**Elastic constant C11, mean nearest-neighbour distance, shear modulus and elastic constant C44 of crystals that contain calcium**

The elastic constant C11, mean nearest-neighbour distance, shear modulus and elastic constant C44 given here for 18 crystals that contain calcium are results of PET-OMat-S calculations run in UPET 0.3.1.

```
crystal              structure  C11 (GPa)  mean nearest-neighbour distance (Å)  shear modulus (GPa)  C44 (GPa)
Ca4Bi2O                 I4/mmm      87.20                               2.7277                 28.6      23.91
CsCaCl3       cubic perovskite      50.93                               2.9606                 13.3      10.03
SrCa2As2                 P-3m1      67.48                               3.0077                 20.6      29.25
CaAg                 CsCl type      49.64                               3.2222                 14.0      17.54
CaHfNi10                P6/mmm     251.19                               2.4607                 75.5      71.27
Ca2PH                     P3m1      58.25                               2.5335                  8.5       3.73
CaAl2S4                 spinel      75.63                               2.4986                 10.2      18.74
CaSi2                   P4_332      72.79                               2.6149                 14.9      29.65
CaMgGeSe3                  P-6      67.08                               2.7167                 15.3      11.87
CaCdCu4Sn2S8             P-42m      78.64                               2.3879                 15.8      16.26
Ca4Sc2Mn2O11            P4/mmm     290.92                               2.0654                 68.5      41.21
CaPd2              cubic Laves     123.13                               2.8939                 35.7      45.85
CsRbCa2Cl6              P4/mmm      51.82                               2.9439                 12.8       9.02
Ca2PCl                    R-3m      73.75                               2.8917                 19.9      15.28
Ca4GeBr4                 P-43m      40.43                               2.9501                  3.1       0.86
CaRu4Sb12                 Im-3     155.51                               2.6941                 38.9      31.54
CaHg                 CsCl type      51.72                               3.2923                 18.4      23.17
CaY2Ge2                 P4/mbm     105.93                               2.8676                 37.4      46.25
```

Most crystals with a higher elastic constant C44 also show a higher shear modulus. CaAl2S4 and CaMgGeSe3 are one exception to this tendency: CaAl2S4 has the higher elastic constant C44 (18.74 GPa against 11.87 GPa), yet its shear modulus is lower (10.2 GPa against 15.3 GPa). The 3 crystals that contain chlorine have a mean elastic constant C44 of 11.44 GPa. The others have a mean elastic constant C44 of 27.41 GPa.